Listed below are 12 crystals of space group Pmm2 together with their density, formation energy and mean nearest-neighbour distance, as calculated in UPET at the PET-MAD-S 1.6 level. The column of mean atomic masses needs no calculation, since it comes straight from the formula.

\begin{tabular}{lrrrr}
\hline
crystal & mean atomic mass (u) & density (g/cm³) & formation energy (eV/atom) & mean nearest-neighbour distance (Å) \\
\hline
Cu6SnSb & 77.7 & 9.0 & 0.065 & 2.6249 \\
Cu2AuPdSn4 & 113.2 & 9.3 & -0.120 & 2.6766 \\
Ga4SbAs3 & 78.2 & 5.4 & -0.377 & 2.4812 \\
Zr3TaSi3Ge & 76.4 & 7.1 & -0.449 & 2.6820 \\
AlGa3As3P & 61.5 & 4.6 & -0.506 & 2.4267 \\
Zn4PTe2Br & 78.4 & 4.9 & -0.564 & 2.4373 \\
TaWCN & 97.7 & 15.2 & -0.592 & 2.1916 \\
AlGaPN & 35.4 & 3.9 & -0.618 & 2.0660 \\
Mg3Zn5Te8 & 88.8 & 4.9 & -0.766 & 2.6766 \\
TaNbCN & 75.0 & 11.1 & -0.914 & 2.2403 \\
ZrTiMo2N4 & 48.4 & 7.8 & -1.097 & 2.1517 \\
HfTiTa2N4 & 80.5 & 12.7 & -1.629 & 2.1826 \\
\hline
\end{tabular}

The mean nearest-neighbour distance ranges from 2.0660 Å for AlGaPN up to 2.6820 Å for Zr3TaSi3Ge. There is a tendency, rather than a strict rule, for a larger mean nearest-neighbour distance to accompany a higher formation energy. Compare Mg3Zn5Te8 with AlGa3As3P. The mean nearest-neighbour distance is 2.6766 Å for Mg3Zn5Te8 and 2.4267 Å for AlGa3As3P, so Mg3Zn5Te8 has the larger mean nearest-neighbour distance, but its formation energy is lower: -0.766 eV/atom against -0.506 eV/atom. Compare also Zr3TaSi3Ge with Cu6SnSb. Of the two, Zr3TaSi3Ge has the larger mean nearest-neighbour distance, 2.6820 Å as opposed to 2.6249 Å, and yet the lower formation energy, -0.449 eV/atom as opposed to 0.065 eV/atom. With mean nearest-neighbour distances of 2.1916 Å and 2.1826 Å, TaWCN and HfTiTa2N4 are close in this respect, yet the formation energy is -0.592 eV/atom for the one and -1.629 eV/atom for the other.